For 18 crystals that contain aluminium, the elastic constant C44 and shear modulus were calculated with PBE using the unnamed code, and the results are given below.

| crystal | C44 (GPa) | shear modulus (GPa) |
|---|---|---|
| Al2Ga2AsN3 (R3m) | 17 | 40 |
| Al2TeC (R3m) | 23 | 39 |
| Al2Ga2Sb3As (R3m) | 26 | 28 |
| AlGaIn2P4 (P3m1) | 31 | 37 |
| ZnAlGaSe4 (I-4) | 32 | 24 |
| AlGa2As2N (P3m1) | 37 | 33 |
| SrAl2 (cubic Laves) | 39 | 37 |
| LaAl3Pt (I4mm) | 48 | 44 |
| GaAlAs2 (P-4m2) | 51 | 40 |
| AlGa3P4 (P-4m2) | 63 | 50 |
| Sc2AlBiO6 (R3) | 65 | 64 |
| Sc6Al2CN (Fm-3m) | 83 | 86 |
| AlCo2O4 (spinel) | 84 | 75 |
| Al2PN (P-4m2) | 86 | 63 |
| LuAl3O6 (R3) | 95 | 100 |
| Al2NiRu (Heusler) | 115 | 86 |
| YSc2AlN4 (R3m) | 120 | 121 |
| MnAl (P4/mmm) | 122 | 84 |

The highest shear modulus in the table belongs to YSc2AlN4, at 121 GPa, and the lowest to ZnAlGaSe4, at 24 GPa. Where the elastic constant C44 is higher, the shear modulus is mostly higher too. AlGa2As2N and Al2Ga2AsN3 go against this tendency. The elastic constant C44 of AlGa2As2N is higher (37 GPa against 17 GPa), yet its shear modulus is lower: 33 GPa against 40 GPa. Splitting the table gives a mean shear modulus of 90 GPa for the 3 crystals that contain scandium and 52 GPa for all others.